### Formation energy, band gap, elastic constant C11 and mean nearest-neighbour distance across crystals of three elements

VASP 6.6.1 calculations with N12 give the formation energy, band gap, elastic constant C11 and mean nearest-neighbour distance of the 11 crystals of three elements listed here.

| crystal | formation energy (eV/atom) | band gap (eV) | C11 (GPa) | mean nearest-neighbour distance (Å) |
|---|---|---|---|---|
| BaGeO3 (cubic perovskite) | -2.131 | 0.0 | 260.34 | 2.11 |
| MgHgTe2 (I-42d) | -0.389 | 0.8 | 46.45 | 2.79 |
| LiGaSe2 (I-42d) | -0.847 | 2.2 | 56.14 | 2.44 |
| LuAuO2 (P6_3/mmc) | -2.168 | 2.6 | 189.03 | 2.07 |
| MgTiO3 (R3c) | -2.891 | 3.4 | 324.16 | 1.87 |
| BeCu3S4 (P-43m) | -0.281 | 0.0 | 127.47 | 2.12 |
| MgSiO3 (R3c) | -2.665 | 6.0 | 495.95 | 1.79 |
| BaTiO3 (cubic perovskite) | -3.055 | 1.8 | 310.69 | 2.15 |
| MgHgS2 (R-3m) | -0.624 | 1.7 | 56.88 | 2.38 |
| BaSiO3 (cubic perovskite) | -2.537 | 2.1 | 288.75 | 2.03 |
| AlAuTe2 (I-42d) | -0.188 | 0.4 | 72.45 | 2.65 |

Where the formation energy is higher, the band gap is usually smaller. LuAuO2 and BaTiO3 run against this trend. The formation energy of LuAuO2 is higher (-2.168 eV/atom against -3.055 eV/atom), but its band gap is larger (2.6 eV against 1.8 eV). The mean band gap is 3.0 eV for the 4 crystals that contain magnesium and 1.3 eV for all others. For BaGeO3 and LuAuO2, the formation energies are close (-2.131 eV/atom, -2.168 eV/atom), the band gaps distinctly apart (0.0 eV, 2.6 eV).